**Calculated volume per atom and minimum direct gap for crystals of space group P-4m2**

This table contains 11 crystals of space group P-4m2 with their volume per atom and minimum direct gap, calculated with r2SCAN in VASP. Unlike the other columns, mean atomic mass does not come from the calculations but from the formula.

\begin{tabular}{lrrr}
\hline
crystal & mean atomic mass (u) & volume per atom (Å³) & minimum direct gap (eV) \\
\hline
AlB2N3 & 15.1 & 7.26 & 3.92 \\
SiC3 & 16.0 & 8.00 & 2.16 \\
HfPbO4 & 74.9 & 12.02 & 1.19 \\
NbBiO4 & 61.0 & 12.53 & 0.93 \\
ZnBeS2 & 34.6 & 16.89 & 3.65 \\
ZnGeP2 & 50.0 & 19.83 & 0.63 \\
Al3CuAs2Se2 & 56.5 & 22.23 & 1.40 \\
Al5GaAs6 & 54.5 & 22.85 & 1.78 \\
Al2BiAs & 84.5 & 27.14 & 0.57 \\
In3AgP2Te2 & 96.2 & 29.59 & 0.30 \\
In2SbP & 95.6 & 30.23 & 0.18 \\
\hline
\end{tabular}

In most cases, the larger the volume per atom, the smaller the minimum direct gap. The tendency does not hold for Al5GaAs6 compared with NbBiO4. Although Al5GaAs6 has the larger volume per atom (22.85 Å³, against 12.53 Å³ for NbBiO4), its minimum direct gap of 1.78 eV is larger than the 0.93 eV of NbBiO4. Another case: ZnBeS2 has a larger volume per atom than HfPbO4 (16.89 Å³ vs. 12.02 Å³), while the minimum direct gap of ZnBeS2 (3.65 eV) is larger than that of HfPbO4 (1.19 eV). Volume per atom ranges from 7.26 Å³ for AlB2N3 to 30.23 Å³ for In2SbP.